Listed below are 9 point defects in crystals that contain chromium together with their change in volume per atom and distance to the site's neighbours. These quantities were computed with PBEsol, and the calculations were run in VASP 6.6.1.

| crystal | crystal structure | defect | change in volume (%) | mean distance to neighbours (Å) |
|---|---|---|---|---|
| TaCrC2 | R-3m | 14.3% Mn | -0.343 | 2.0833 |
| CrCuS2 | R3m | Sn-doped, cell of 28 atoms | 2.998 | 2.6535 |
| Cr3Ga | Pm-3n | 25% Ge | -0.083 | 2.5324 |
| V3Cr | Fm-3m | Ta-doped, cell of 32 atoms | 1.309 | 2.5922 |
| MgCr2S4 | spinel | 25% Pd | 0.415 | 2.4291 |
| NaCrS2 | R-3m | 25% P | -0.489 | 2.4301 |
| MnCrO4 | P2_1/m | 6.25% N | -0.167 | 1.8314 |
| CrO2 | rutile | 12.5% Fe | -0.923 | 1.8820 |
| TaCrAlC | P-3m1 | 25% Ti | -0.803 | 2.0638 |

As a rule, though with some deviations, the crystals whose distance to the site's neighbours is larger are also those whose change in volume per atom is larger. A counterexample is provided by NaCrS2 with 25% P and MnCrO4 with 6.25% N. With a distance to the site's neighbours of 2.4301 Å, NaCrS2 with 25% P exceeds the 1.8314 Å of MnCrO4 with 6.25% N in this respect, yet its change in volume per atom is smaller: -0.489 %, as opposed to -0.167 % for MnCrO4 with 6.25% N.